## Computed maximum atomic spin moment and formation energy for crystals of space group Cmcm

Using VASP 6.6.1 at the PBEsol level, we obtained the maximum atomic spin moment and formation energy of 16 crystals of space group Cmcm, as listed below. The column of mean atomic masses follows from the composition alone and required no calculation.

```
crystal,max. spin moment of an atom (μB),mean atomic mass (u),formation energy (eV/atom)
FeCN2,3.15,24.0,0.159
CuSO4,0.65,26.6,-1.140
NaCoF3,2.66,27.8,-2.088
Fe4O3F5,3.84,30.5,-1.653
NbCrO4,2.74,34.8,-2.326
SrYCoO4,0.81,42.8,-2.493
FeNiSi,1.60,47.5,-0.361
CaIrO3,0.27,56.1,-1.790
Co6Cu,1.65,59.6,0.257
Fe2CoPd,2.68,69.3,0.065
FeNi6Pt,2.87,75.4,-0.061
Co6Ir,1.74,78.0,0.293
Fe2CoPt,2.67,91.4,-0.041
EuRh2SiAs,6.45,92.2,-1.005
FePd6Pt,3.29,111.2,-0.054
CePt,0.34,167.6,-0.964
```

For these crystals, knowing the formation energy gives little indication of the maximum atomic spin moment. The maximum atomic spin moment ranges from 0.27 μB for CaIrO3 to 6.45 μB for EuRh2SiAs.